Here we look at 8 point defects in crystals that contain iodine. Their outward shift of the neighbours and defect formation energy were calculated in GPAW with PBE, and the table below shows the results.

```
crystal     crystal structure                                                                          defect  mean outward shift of neighbours (Å)  defect formation energy (eV)
Ca3PI3                  Pm-3m                                                     I vacancy, cell of 27 atoms                                -0.124                          3.32
Li4PbSe2I2             P4/mmm                                Pb-on-I antisite (4-fold site), cell of 36 atoms                                -0.077                          2.50
Y2C2IBr                     –                                       Br-on-I antisite, sheet, cell of 24 atoms                                -0.011                         -0.66
PbIF                        –                                              I vacancy, sheet, cell of 23 atoms                                 0.011                          2.59
CsRbI2                   R-3m                                                     I vacancy, cell of 27 atoms                                 0.015                          3.66
LiGaAsI                   R3m                                                    As vacancy, cell of 27 atoms                                 0.017                          2.69
TlI                 rock salt                                                     I vacancy, cell of 31 atoms                                 0.087                          2.73
Sr2TlAsI2               P-6m2  As-on-Tl antisite, +0.75% biaxial strain in the (0001) plane, cell of 24 atoms                                 0.131                          2.47
```

For this set of crystals, the outward shift of the neighbours neither rises nor falls in any recognisable way with the defect formation energy. The defect formation energy ranges from -0.66 eV for the Br-on-I antisite in Y2C2IBr up to 3.66 eV for the I vacancy in CsRbI2.

We treat every defect as neutral and compute its energy for atoms exchanged with the pure elements.